This section reports the degree of spin polarisation near the Fermi level and net spin moment per atom of 7 crystals that contain cobalt. The values were calculated with SIESTA 5.4.2, using PBE. The crystal structures used here had previously been relaxed with PBEsol.

| crystal | structure | degree of spin polarisation (%) | net moment per atom (μB) |
|---|---|---|---|
| Y2MnCoPb2 | P-4m2 | 25 | 0.74 |
| Co3InN | Pm-3m | 28 | 0.54 |
| Mn4Co4CN | P4/mmm | 60 | 1.46 |
| Co4Ni4CN | P4/mmm | 76 | 0.81 |
| K2CoSe2 | Ibam | 100 | 0.60 |
| MgCoO2 | R-3m | 100 | 0.75 |
| Rb2CoSe2 | Ibam | 100 | 0.60 |

For the crystals listed here, the degree of spin polarisation near the Fermi level and the net spin moment per atom appear to be unrelated.